For 8 crystals that contain phosphorus I calculated the effective hole mass, minimum direct gap and effective electron mass with TPSS, running the calculations in VASP. The table lists the results. I took the crystal structures as relaxed with PBE and did not relax them again. Unlike the other columns, the mean atomic mass needs no calculation beyond the formula.

| crystal | hole mass (mₑ) | minimum direct gap (eV) | mean atomic mass (u) | electron mass (mₑ) |
|---|---|---|---|---|
| Al2Ga3As4P (R3m) | 0.151 | 1.019 | 59.38 | 0.076 |
| Al2InAs2P (Imm2) | 0.227 | 1.530 | 58.27 | 0.105 |
| AlGaIn2P4 (R3m) | 0.206 | 0.962 | 56.28 | 0.108 |
| AlGa3As2P2 (R3m) | 0.174 | 1.113 | 55.99 | 0.094 |
| Li3PSe4 (I-42m) | 1.049 | 2.039 | 45.96 | 1.086 |
| Al4As3P (P3m1) | 0.327 | 1.955 | 45.46 | 0.350 |
| Al2AsP (R3m) | 0.293 | 2.331 | 39.96 | 0.320 |
| Li2TaPO6 (R3) | 2.563 | 4.040 | 32.18 | 1.259 |

The effective hole mass ranges from 0.151 mₑ for Al2Ga3As4P up to 2.563 mₑ for Li2TaPO6. Crystals with a larger effective hole mass mostly have a larger effective electron mass as well. This does not hold for Al2InAs2P and AlGaIn2P4: Al2InAs2P has the larger effective hole mass of the two, 0.227 mₑ against 0.206 mₑ, and still the smaller effective electron mass, 0.105 mₑ against 0.108 mₑ. Of the crystals in the table, 5 contain arsenic. Their mean effective hole mass is 0.234 mₑ, while the others average 1.273 mₑ.